For 9 crystals that contain germanium, mean nearest-neighbour distances were calculated with r2SCAN+D3(BJ) in GPAW. The table sums up what came out. Mean atomic mass is listed for reference only. It comes from the formula, not from the calculations.

```
crystal    structure  mean atomic mass (u)  mean nearest-neighbour distance (Å)
LiCd2Ge        F-43m                 76.10                                2.906
GeSn     zinc blende                 95.67                                2.639
GeSeS           P3m1                 61.22                                2.465
GeSeS         P2_1/m                 61.22                                2.441
GeP              R3m                 51.80                                2.338
GeS2           I-42d                 45.58                                2.225
SiGe2C         P-6m2                 46.34                                2.112
GeSiC2         P-4m2                 31.18                                1.912
GeO2          rutile                 34.88                                1.877
```

LiCd2Ge comes out on top for mean nearest-neighbour distance with 2.906 Å, while GeO2 sits at the bottom with 1.877 Å. In most cases a higher mean atomic mass goes along with a larger mean nearest-neighbour distance. GeSn goes against this: its mean atomic mass is higher than that of LiCd2Ge (95.67 u against 76.10 u), yet its mean nearest-neighbour distance is smaller (2.639 Å against 2.906 Å).